The 12 crystals of space group Pmmm that contain nitrogen in the following table were each treated with r2SCAN in the unnamed code, and the table shows the calculated lattice parameter a and formation energy.

\begin{tabular}{lrr}
\hline
crystal & a (Å) & formation energy (eV/atom) \\
\hline
Sn2Pb2N3F3 & 3.95 & -0.694 \\
Al3InN4 & 2.96 & -0.895 \\
ScAl2InN4 & 3.09 & -0.999 \\
Sc3InN4 & 3.22 & -1.598 \\
Ti2Pb2N3F3 & 3.96 & -1.625 \\
Hf3NbN4 & 3.18 & -1.708 \\
Zr2Pb2N3F3 & 4.10 & -1.710 \\
Hf2Pb2N3F3 & 4.07 & -1.736 \\
Ti3NbN4 & 3.02 & -1.744 \\
Hf3TiN4 & 3.16 & -1.883 \\
ZrTi3N4 & 3.06 & -1.897 \\
ZrHf3N4 & 3.21 & -1.898 \\
\hline
\end{tabular}

The lattice parameter a ranges from 2.96 Å for Al3InN4 to 4.10 Å for Zr2Pb2N3F3. For this set of crystals, the formation energy neither rises nor falls consistently with the lattice parameter a. With a lattice parameter a of 3.09 Å, ScAl2InN4 is very close to ZrTi3N4 (3.06 Å), but the formation energy differs markedly between the two (-0.999 eV/atom against -1.897 eV/atom).

Not all of these crystals are necessarily obtainable in practice. Some exist only on paper, and calculations like these cannot settle the question.